We tabulate the mean nearest-neighbour distance, extinction coefficient at 589 nm and band gap for 15 crystals that contain vanadium. Every entry was calculated. The method is r2SCAN, and the program is VASP.

\begin{tabular}{lrrrr}
\hline
crystal & structure & mean nearest-neighbour distance (Å) & extinction coefficient at 589 nm & band gap (eV) \\
\hline
LiVO3 & R-3 & 1.79 & 0.000 & 2.9 \\
VTlF8 & Amm2 & 1.91 & 0.000 & 2.1 \\
CaNbVO6 & Cm & 1.85 & 0.000 & 2.9 \\
VIn3O6 & R3 & 2.07 & 0.057 & 0.2 \\
SrVO3 & cubic perovskite & 2.08 & 0.058 & 0.0 \\
V2MoO8 & Cmm2 & 1.73 & 0.131 & 1.1 \\
V2O3 & R-3c & 1.97 & 0.623 & 0.0 \\
VAgO3 & R-3 & 1.87 & 1.061 & 1.6 \\
VAuO3 & R-3 & 1.88 & 1.486 & 0.7 \\
ZrV3N4 & Pm-3m & 2.13 & 2.426 & 0.0 \\
Zr3VN4 & Pm-3m & 2.26 & 2.506 & 0.0 \\
VCuO3 & R-3 & 1.83 & 3.104 & 0.7 \\
V2MnGa2Ni3 & Pn-3m & 2.48 & 3.188 & 0.0 \\
VCu8 & I4/mmm & 2.51 & 3.895 & 0.0 \\
V2Ni5Pd5 & Pmmm & 2.55 & 5.232 & 0.0 \\
\hline
\end{tabular}

Crystals with a larger band gap mostly have a lower extinction coefficient at 589 nm. This is a tendency, not a strict rule. An exception: VCuO3 has a band gap of 0.7 eV, above the 0.0 eV of SrVO3. Its extinction coefficient at 589 nm, 3.104, is higher than the 0.058 of SrVO3. The mean extinction coefficient at 589 nm is 0.724 for the 9 crystals that contain oxygen. It is 2.875 for the others. Only one element differs along VCuO3 3.104, VAgO3 1.061, VAuO3 1.486. It moves down its group. The extinction coefficient at 589 nm does not follow a single direction.